This section records the outward shift of the neighbours, defect formation energy and maximum shift of a host atom calculated for 17 point defects in crystals that contain rubidium. All values came from MACE-MPA-0 calculations carried out in MACE 0.3.16.

<table>
<tr><th>crystal</th><th>crystal structure</th><th>defect</th><th>mean outward shift of neighbours (Å)</th><th>defect formation energy (eV)</th><th>max. shift of a host atom (Å)</th></tr>
<tr><td>CsRbGa2S4</td><td>C2</td><td>Rb-on-Cs antisite, cell of 32 atoms</td><td>0.0</td><td>0.16</td><td>0.108</td></tr>
<tr><td>CsRbH2</td><td>P4/mmm</td><td>Rb vacancy, cell of 31 atoms</td><td>0.1</td><td>0.45</td><td>0.749</td></tr>
<tr><td>RbH</td><td>rock salt</td><td>Rb vacancy, cell of 31 atoms</td><td>0.2</td><td>0.74</td><td>0.163</td></tr>
<tr><td>Rb3AuO2</td><td>R-3c</td><td>Rb vacancy, cell of 23 atoms</td><td>0.2</td><td>0.87</td><td>0.725</td></tr>
<tr><td>Rb2PtBr6</td><td>Fm-3m</td><td>Br vacancy, cell of 35 atoms</td><td>0.0</td><td>1.42</td><td>0.177</td></tr>
<tr><td>RbKSn2O3</td><td>R-3m</td><td>Rb vacancy, +1% biaxial strain in the (0001) plane, cell of 27 atoms</td><td>0.1</td><td>1.68</td><td>0.107</td></tr>
<tr><td>RbLaAu4O8</td><td>I-4</td><td>O vacancy (site 2 of 2), cell of 27 atoms</td><td>-0.2</td><td>1.87</td><td>0.450</td></tr>
<tr><td>RbYS2</td><td>R-3m</td><td>Rb vacancy, cell of 27 atoms</td><td>0.0</td><td>2.15</td><td>0.099</td></tr>
<tr><td>RbFeTe2</td><td>C2/c</td><td>Rb vacancy, cell of 31 atoms</td><td>0.0</td><td>2.15</td><td>0.176</td></tr>
<tr><td>Rb2Sn2O3</td><td>R-3m</td><td>Sn vacancy, cell of 27 atoms</td><td>0.5</td><td>2.30</td><td>1.005</td></tr>
<tr><td>RbI</td><td>rock salt</td><td>I vacancy, cell of 31 atoms</td><td>0.1</td><td>3.00</td><td>0.119</td></tr>
<tr><td>Rb3NbO8</td><td>I-42m</td><td>Rb vacancy (8-fold site), cell of 23 atoms</td><td>0.0</td><td>3.06</td><td>0.142</td></tr>
<tr><td>RbLi6BiO6</td><td>R-3m</td><td>Li vacancy, cell of 27 atoms</td><td>0.1</td><td>3.58</td><td>0.192</td></tr>
<tr><td>RbLaRu2O6</td><td>P4/mmm</td><td>O vacancy (site 3 of 3), cell of 29 atoms</td><td>0.0</td><td>3.74</td><td>0.338</td></tr>
<tr><td>Rb2SnO2</td><td>P2_12_12_1</td><td>O vacancy (4-fold site), cell of 39 atoms</td><td>-0.3</td><td>3.98</td><td>0.394</td></tr>
<tr><td>Rb4GeS4</td><td>P-43m</td><td>Ge vacancy, cell of 35 atoms</td><td>0.9</td><td>4.01</td><td>0.863</td></tr>
<tr><td>RbHf2GaO6</td><td>P4/mmm</td><td>Ga-on-Hf antisite, cell of 30 atoms</td><td>0.0</td><td>6.73</td><td>0.066</td></tr>
</table>

Within this table, the outward shift of the neighbours showed no consistent dependence on the defect formation energy. No crystal in the table exceeded the Ga-on-Hf antisite in RbHf2GaO6 in defect formation energy (6.73 eV), and none fell below the Rb-on-Cs antisite in CsRbGa2S4 (0.16 eV). Although their defect formation energy was almost identical, 3.98 eV for the O vacancy in Rb2SnO2 and 4.01 eV for the Ge vacancy in Rb4GeS4, the two differed clearly in outward shift of the neighbours, with -0.3 Å against 0.9 Å. All defects were treated as neutral, and their energies referred to atoms exchanged with the pure elements.